The following table collects calculated longitudinal speed of sound, Fermi velocity and Debye temperature for 8 elemental crystals. We obtain them with revTPSS in VASP.

| crystal | longitudinal speed of sound (km/s) | mean Fermi velocity (×10⁵ m/s) | elastic Debye temperature (K) |
|---|---|---|---|
| Au (fcc) | 3.37 | 13.59 | 165.23 |
| Pt (fcc) | 4.17 | 4.29 | 233.95 |
| Pd (fcc) | 4.82 | 2.96 | 293.03 |
| W (bcc) | 5.32 | 8.28 | 384.73 |
| Cu (fcc) | 5.32 | 11.05 | 397.42 |
| Ti (fcc) | 6.07 | 3.51 | 390.79 |
| Ni (fcc) | 6.48 | 3.12 | 532.05 |
| Fe (bcc) | 6.50 | 4.16 | 512.79 |

The longitudinal speed of sound and the Debye temperature tend to rise together: a higher longitudinal speed of sound usually comes with a higher Debye temperature. Ti runs against this tendency: its longitudinal speed of sound is higher than that of Cu (6.07 km/s against 5.32 km/s), yet its Debye temperature is lower (390.79 K against 397.42 K). The lowest longitudinal speed of sound belongs to Au (3.37 km/s), the highest longitudinal speed of sound to Fe (6.50 km/s).